Computed defect formation energy and density of states near the Fermi level of point defects in crystals that contain zirconium

Below are the defect formation energy and density of states near the Fermi level of 10 point defects in crystals that contain zirconium. These were computed, not measured. We used PBE as run in VASP.

| crystal | crystal structure | defect | defect formation energy (eV) | DOS within 0.4 eV of the Fermi level (states/eV per atom) |
|---|---|---|---|---|
| ZrTiSi4 | F222 | Zr vacancy, cell of 35 atoms | 3.85 | 0.43 |
| ZrHfN2 | C2/m | N vacancy (next to 2 Hf and 4 Zr), cell of 31 atoms | 3.08 | 0.34 |
| ZrHfCN | Pmn2_1 | C interstitial, cell of 33 atoms | 2.97 | 0.27 |
| Zr10Al6O | P-31m | Zr vacancy (site 3 of 3), cell of 33 atoms | 2.13 | 0.90 |
| ZrAl2 | P6_3/mmc | C interstitial, cell of 37 atoms | 1.78 | 0.39 |
| ZrHf6TiC2N6 | Pm | C-on-N antisite (site 1 of 6), cell of 32 atoms | 1.35 | 0.30 |
| ZrAs | P6_3/mmc | H interstitial, cell of 33 atoms | 0.71 | 0.38 |
| LiZrNbCu | Pmm2 | Zr-on-Li antisite (next to 2 Cu, 2 Li, 6 Nb and 1 Zr), cell of 32 atoms | 0.30 | 0.87 |
| Zr2NbMoC4 | C2/m | Zr-on-Nb antisite, cell of 32 atoms | -0.36 | 0.36 |
| ZrSnSe4 | Imma | Zr-on-Sn antisite, cell of 24 atoms | -3.26 | 0.26 |

In these crystals, the defect formation energy did not follow the density of states near the Fermi level in any clear way. Of all the crystals, the Zr vacancy in ZrTiSi4 reached the highest defect formation energy: 3.85 eV. The Zr-on-Sn antisite in ZrSnSe4 had the lowest defect formation energy: -3.26 eV. Neutral defects were used. Each energy counted atoms as exchanged with the pure elements.